Calculated band gap, effective electron mass and effective hole mass of crystals that contain lithium

For 10 crystals that contain lithium we ran mBJ calculations in VASP 6.6.1. The table shows the resulting band gap, effective electron mass and effective hole mass. Structure relaxation was done beforehand, using PBE. We list the mean atomic mass for reference. It is obtained from the formula alone.

```
crystal              band gap (eV)  electron mass (mₑ)  hole mass (mₑ)  mean atomic mass (u)
LiMg6AlO8 (P4/mmm)             5.4                 0.5           1.711                    19
Li4AlGa2InO8 (C2)              4.8                 0.6           2.148                    27
CsLi3S2 (P-3m1)                4.4                 0.6           3.443                    36
RbLiTa2O6 (R3m)                3.9                 0.8           1.892                    55
Li2WSnO6 (R3)                  3.8                 0.9           4.059                    41
Li2TaNbO6 (R-3)                3.7                 0.8           2.314                    38
Li3PSe2S2 (P-42m)              2.7                 1.4           2.069                    34
Li4PbSe2I2 (P4/mmm)            1.4                 0.3           1.112                    72
NaLiSe2 (P6_3/mmc)             1.2                 0.4           0.881                    47
LiCuHgI4 (P222)                1.0                 0.4           1.803                   111
```

Among these crystals, Li3PSe2S2 has the largest effective electron mass (1.4 mₑ) and Li4PbSe2I2 the smallest (0.3 mₑ). If you compare pairs of crystals, the one with the larger effective hole mass mostly also has the larger effective electron mass. The tendency does not hold for CsLi3S2 and Li3PSe2S2. The effective hole mass of CsLi3S2 is 3.443 mₑ and that of Li3PSe2S2 is 2.069 mₑ, but the effective electron mass of CsLi3S2 (0.6 mₑ) is smaller than that of Li3PSe2S2 (1.4 mₑ).